**Minimum direct gap, ionisation energy and electron affinity in a set of films that contain yttrium**

For 12 films that contain yttrium, the minimum direct gap, ionisation energy and electron affinity were calculated with PBEsol, using GPAW 26.7.0, and are listed in the table.

```
crystal           crystal structure                     film  minimum direct gap (eV)  ionisation energy (eV)  electron affinity (eV)
Ca2Y2As2C(11-20)              P-6m2                    4.2 Å                    0.258                     3.0                    2.82
YN(001)                   rock salt                    7.3 Å                    0.231                     3.2                    2.98
Y2Ni2BiSb(11-20)                R3m                    4.5 Å                    0.328                     3.5                    3.19
YSc2InN4(100)                 I-4m2                    4.6 Å                    0.980                     3.6                    2.64
Y4TeSeC2(11-20)                   –   7 Å, Te at the surface                    0.822                     3.7                    3.00
YSc2AlN4(010)                    Cm                    6.3 Å                    1.710                     3.7                    2.12
CaYAsS(110)                  P4/mmm                    5.7 Å                    0.687                     4.2                    3.47
YInTeSe(11-20)                  R3m                    6.3 Å                    1.277                     4.4                    3.27
Y3P3Se2O10(100)                   –  10 Å, Se at the surface                    1.848                     4.6                    2.75
Y3AlO6(010)                      Cm                    3.5 Å                    2.996                     5.2                    2.24
Y2TeO6(10-11)                   R-3                   19.5 Å                    2.923                     6.0                    3.15
Y3Al3S2O7(11-20)                  –    8 Å, S at the surface                    3.162                     7.4                    4.38
```

In most cases, a crystal whose ionisation energy is higher also has a larger minimum direct gap. The trend does not hold for CaYAsS(110) and YSc2InN4(100). Although CaYAsS(110) has a higher ionisation energy (4.2 eV versus 3.6 eV), its minimum direct gap is smaller, at 0.687 eV compared with 0.980 eV. Of the crystals listed, 4 contain oxygen. Their mean ionisation energy is 5.8 eV, compared with 3.7 eV for the others. Of all entries, Ca2Y2As2C(11-20) shows the lowest ionisation energy, 3.0 eV, while Y3Al3S2O7(11-20) shows the highest, 7.4 eV.